Below are the density of states near the Fermi level, bulk modulus, elastic constant C11 and volume per atom of 10 crystals that contain tungsten, all calculated in SIESTA at the PBE level.

\begin{tabular}{lrrrr}
\hline
crystal & DOS within 0.2 eV of the Fermi level (states/eV per atom) & bulk modulus (GPa) & C11 (GPa) & volume per atom (Å³) \\
\hline
Ru3W (Cu3Au type) & 0.92 & 314.72 & 459.16 & 14.415 \\
WN (WC type) & 0.52 & 377.52 & 643.87 & 10.412 \\
NbW3 (Fm-3m) & 0.41 & 271.68 & 463.78 & 16.565 \\
NbW (CsCl type) & 0.62 & 238.74 & 378.19 & 17.073 \\
AlW3 (Pm-3n) & 0.43 & 253.20 & 507.46 & 15.726 \\
AgWO3 (cubic perovskite) & 0.23 & 224.38 & 424.78 & 12.248 \\
WMoCO (P3m1) & 0.40 & 244.87 & 353.39 & 12.334 \\
CoRu2W (P4/mmm) & 0.87 & 306.66 & 456.51 & 13.539 \\
WSiGe (I4mm) & 0.18 & 189.17 & 353.76 & 14.693 \\
WAs (I4\_1md) & 0.67 & 202.47 & 308.21 & 16.785 \\
\hline
\end{tabular}

The highest elastic constant C11 belongs to WN (643.87 GPa), the lowest to WAs (308.21 GPa). In most pairs of crystals, the one with the higher elastic constant C11 also has the higher bulk modulus. Compare AlW3 and Ru3W: the elastic constant C11 is 507.46 GPa against 459.16 GPa, so higher for AlW3, but the bulk modulus of AlW3, 253.20 GPa, is lower than the 314.72 GPa of Ru3W.